This table collects our PBE results for the surface energy, density of states near the Fermi level and work function of 11 films with (110) faces. We run all calculations in VASP.

| crystal | crystal structure | film | surface energy (J/m²) | DOS within 0.2 eV of the Fermi level (states/eV per atom) | work function (eV) |
|---|---|---|---|---|---|
| Al2CuRu(110) | Cmme | 4.3 Å | 1.581 | 0.521 | 4.641 |
| MnAlCoCu(110) | P4mm | 6.3 Å | 1.592 | 0.593 | 4.567 |
| GaSb(110) | P4/mmm | 8.7 Å | 0.333 | 0.422 | 4.413 |
| MoSi2(110) | I4/mmm | 9.1 Å | 2.148 | 0.443 | 4.194 |
| In4Au(110) | Ccce | 5.7 Å | 0.402 | 0.574 | 4.027 |
| HfCo(110) | CsCl type | 8.9 Å | 1.681 | 0.707 | 3.927 |
| TiTaNbC3(110) | I4mm | 8.9 Å | 1.452 | 0.258 | 3.722 |
| Li2LuIn(110) | Heusler | 9.6 Å | 0.929 | 0.652 | 3.210 |
| ZrNi(110) | Cmcm | 12.5 Å | 1.921 | 0.859 | 2.971 |
| Ca(110) | fcc | 5.9 Å | 0.534 | 1.618 | 2.785 |
| LuH2(110) | fluorite | 7.1 Å | 1.238 | 0.265 | 1.991 |

In this table, work function and density of states near the Fermi level show no clear relation. TiTaNbC3(110) gives the lowest density of states near the Fermi level we find in this table, 0.258 states/eV per atom, while Ca(110) gives the highest density of states near the Fermi level, 1.618 states/eV per atom.